r2SCAN+D3(BJ) calculations in the unnamed code give the substitution energy and maximum gap near the Fermi level shown below for 10 point defects in crystals that contain antimony.

| crystal | crystal structure | defect | substitution energy (eV) | max. gap near the Fermi level (eV) |
|---|---|---|---|---|
| Bi2Sb4Te9 | Cm | Br-doped, cell of 30 atoms | -0.332 | 0.257 |
| InSbTe2S | R3m | P-doped, cell of 35 atoms | 0.796 | 0.415 |
| Bi3Sb3Te5Se4 | P1 | As-doped, cell of 30 atoms | 1.139 | 0.367 |
| Sb2AsS2 | C2/m | Mn-doped, cell of 30 atoms | 0.008 | 0.251 |
| SbAs3Te6 | P2_1/m | P-doped, cell of 40 atoms | 0.420 | 0.423 |
| Sb2TeSe2 | R3m | As-doped, cell of 35 atoms | 1.087 | 0.501 |
| Mg2InSbN4 | Pmn2_1 | Bi-doped, cell of 32 atoms | 2.025 | 1.302 |
| Sb2Te2Se | R-3m | S-doped, cell of 65 atoms | -0.037 | 0.242 |
| CdSbS2Br | C2/m | Bi-doped, cell of 30 atoms | 1.809 | 1.628 |
| Sb2Se3 | Pnma | As-doped, cell of 40 atoms | 1.375 | 0.907 |

With 1.628 eV, Bi-doped CdSbS2Br tops the table in maximum gap near the Fermi level. At the bottom is S-doped Sb2Te2Se, with 0.242 eV. A higher substitution energy mostly goes with a larger maximum gap near the Fermi level. An exception: As-doped Bi3Sb3Te5Se4 has the higher substitution energy (1.139 eV against 0.420 eV for P-doped SbAs3Te6) but a smaller maximum gap near the Fermi level (0.367 eV against 0.423 eV). Averaged over the 6 crystals that contain tellurium, the maximum gap near the Fermi level is 0.367 eV. For the rest it is 1.022 eV. The energies given are for neutral defects and for exchange of atoms with the pure elements.